The table below lists the substitution energy and density of states near the Fermi level of 7 oxygen-doped crystals. All values were calculated with LDA in Quantum ESPRESSO 7.5.

```
crystal   crystal structure                                                              defect  substitution energy (eV)  DOS within 0.4 eV of the Fermi level (states/eV per atom)
Ti6C5N                 C2/m                                           O-doped, cell of 36 atoms                      -4.6                                                      0.238
TaNb2CN2                 C2  O-doped, +2.4% biaxial strain in the (100) plane, cell of 24 atoms                      -4.1                                                      0.289
TiMoN2                P-6m2                                           O-doped, cell of 36 atoms                      -1.1                                                      0.326
KWN2F                P4/mmm                                           O-doped, cell of 30 atoms                      -0.9                                                      0.266
HfTaN2                P-6m2                                           O-doped, cell of 36 atoms                      -0.9                                                      0.317
WMo3N4                P-6m2                                           O-doped, cell of 32 atoms                      -0.4                                                      0.428
Ag2F              CdI2 type                                           O-doped, cell of 27 atoms                       1.8                                                      0.118
```

O-doped WMo3N4 has the highest density of states near the Fermi level in the table (0.428 states/eV per atom), and O-doped Ag2F the lowest (0.118 states/eV per atom). Sorting the table by substitution energy does not bring the density of states near the Fermi level into any recognizable order. The defects are neutral, and their energies are for atoms exchanged with the pure elements.